**Crystals with the zinc-blende structure: minimum direct gap and volume per atom**

Below are 7 crystals with the zinc-blende structure with their minimum direct gap and volume per atom. We computed them with r2SCAN+rVV10, using VASP 6.6.1. Unlike the other columns, the mean atomic mass follows directly from the formula.

| crystal | mean atomic mass (u) | minimum direct gap (eV) | volume per atom (Å³) |
|---|---|---|---|
| MgS | 28.2 | 4.12 | 22.4 |
| GeC | 42.3 | 3.73 | 12.0 |
| CuCl | 49.5 | 0.93 | 18.9 |
| CuBr | 71.7 | 0.87 | 22.3 |
| ZnSe | 72.2 | 1.87 | 22.5 |
| CuI | 95.2 | 1.67 | 26.8 |
| ZnTe | 96.5 | 1.83 | 28.2 |

In volume per atom, GeC sits at the bottom with 12.0 Å³. ZnTe sits at the top with 28.2 Å³. A higher mean atomic mass tends to go with a larger volume per atom. The trend fails for CuCl and MgS. CuCl has the higher mean atomic mass of the two, 49.5 u against 28.2 u. Still, its volume per atom is smaller, at 18.9 Å³ against 22.4 Å³. The volume per atom goes up with each step down the group. The values are CuCl 18.9 Å³, CuBr 22.3 Å³, CuI 26.8 Å³.